# Table of volume per atom, density and band gap for crystals of four elements

The following table contains calculated values: the volume per atom, density and band gap of 18 crystals of four elements, obtained with rMS-RPBEl in VASP 6.6.1. Of the quantities listed, only the mean atomic mass is obtained from the formula rather than from the calculations.

```json
[
  {"crystal": "TiIrWMo", "structure": "F-43m", "volume per atom (Å³)": 15.2, "density (g/cm³)": 14.2, "mean atomic mass (u)": 129.97, "band gap (eV)": 0.0},
  {"crystal": "TaWMo2N4", "structure": "Amm2", "volume per atom (Å³)": 10.3, "density (g/cm³)": 12.3, "mean atomic mass (u)": 76.59, "band gap (eV)": 0.0},
  {"crystal": "TiVIrMo", "structure": "F-43m", "volume per atom (Å³)": 14.4, "density (g/cm³)": 11.1, "mean atomic mass (u)": 96.74, "band gap (eV)": 0.0},
  {"crystal": "TaRuPb2O6", "structure": "P4/mmm", "volume per atom (Å³)": 13.2, "density (g/cm³)": 10.0, "mean atomic mass (u)": 79.24, "band gap (eV)": 0.0},
  {"crystal": "TaAlPb2O6", "structure": "P4/mmm", "volume per atom (Å³)": 12.5, "density (g/cm³)": 9.6, "mean atomic mass (u)": 71.83, "band gap (eV)": 1.7},
  {"crystal": "Bi4TeSeO4", "structure": "Cmmm", "volume per atom (Å³)": 19.8, "density (g/cm³)": 9.3, "mean atomic mass (u)": 110.65, "band gap (eV)": 0.2},
  {"crystal": "SrCuAuGe2", "structure": "I-4m2", "volume per atom (Å³)": 20.2, "density (g/cm³)": 8.1, "mean atomic mass (u)": 98.68, "band gap (eV)": 0.0},
  {"crystal": "Ba2BiPO6", "structure": "Fm-3m", "volume per atom (Å³)": 13.9, "density (g/cm³)": 7.3, "mean atomic mass (u)": 61.06, "band gap (eV)": 2.6},
  {"crystal": "Ba2BiAsO6", "structure": "Fm-3m", "volume per atom (Å³)": 15.0, "density (g/cm³)": 7.3, "mean atomic mass (u)": 65.46, "band gap (eV)": 1.4},
  {"crystal": "SrCuAgGe2", "structure": "I-4m2", "volume per atom (Å³)": 20.3, "density (g/cm³)": 6.6, "mean atomic mass (u)": 80.86, "band gap (eV)": 0.0},
  {"crystal": "Ba2ScRuO6", "structure": "Fm-3m", "volume per atom (Å³)": 13.9, "density (g/cm³)": 6.2, "mean atomic mass (u)": 51.67, "band gap (eV)": 0.4},
  {"crystal": "Mg2HfGeSe6", "structure": "R3", "volume per atom (Å³)": 24.0, "density (g/cm³)": 5.3, "mean atomic mass (u)": 77.36, "band gap (eV)": 0.2},
  {"crystal": "Al2Ag2Se3S", "structure": "C2", "volume per atom (Å³)": 24.2, "density (g/cm³)": 4.6, "mean atomic mass (u)": 67.33, "band gap (eV)": 1.7},
  {"crystal": "AlAgSeS", "structure": "I2_12_12_1", "volume per atom (Å³)": 23.3, "density (g/cm³)": 4.4, "mean atomic mass (u)": 61.47, "band gap (eV)": 1.9},
  {"crystal": "Al3AgAs2Se2", "structure": "P-4m2", "volume per atom (Å³)": 24.4, "density (g/cm³)": 4.2, "mean atomic mass (u)": 62.08, "band gap (eV)": 1.4},
  {"crystal": "Ca2ScRuO6", "structure": "Fm-3m", "volume per atom (Å³)": 12.7, "density (g/cm³)": 4.2, "mean atomic mass (u)": 32.22, "band gap (eV)": 0.3},
  {"crystal": "Sc3AgAs2Se2", "structure": "P-4m2", "volume per atom (Å³)": 28.8, "density (g/cm³)": 4.0, "mean atomic mass (u)": 68.82, "band gap (eV)": 1.2},
  {"crystal": "AlGa4P4N", "structure": "R3m", "volume per atom (Å³)": 18.5, "density (g/cm³)": 4.0, "mean atomic mass (u)": 44.38, "band gap (eV)": 0.5}
]
```

Although the mean atomic mass is almost equal for TaWMo2N4 (76.59 u) and Mg2HfGeSe6 (77.36 u), the density differs markedly, at 12.3 g/cm³ against 5.3 g/cm³. A tendency can be seen in the table: a higher mean atomic mass mostly comes with a higher density. An exception is Sc3AgAs2Se2. Its mean atomic mass of 68.82 u exceeds the 51.67 u of Ba2ScRuO6, but its density, 4.0 g/cm³, is lower than that of Ba2ScRuO6, 6.2 g/cm³. The volume per atom of Sc3AgAs2Se2 is 28.8 Å³, whereas that of Ba2ScRuO6 is 13.9 Å³. This difference outweighs the heavier atoms of Sc3AgAs2Se2 and makes it the less dense crystal. A further exception is found when SrCuAuGe2 is compared with TaWMo2N4: SrCuAuGe2 has the higher mean atomic mass (98.68 u against 76.59 u), yet its density is lower than that of TaWMo2N4 (8.1 g/cm³ against 12.3 g/cm³). Its atoms taking up more room (20.2 Å³ against 10.3 Å³), SrCuAuGe2 is the less dense of the two, even though its atoms are heavier than those of TaWMo2N4. A mean density of 12.5 g/cm³ is found for the 3 crystals that contain molybdenum, compared with 6.3 g/cm³ for the rest. These calculations do not determine whether every crystal listed can be made. Several exist only on paper.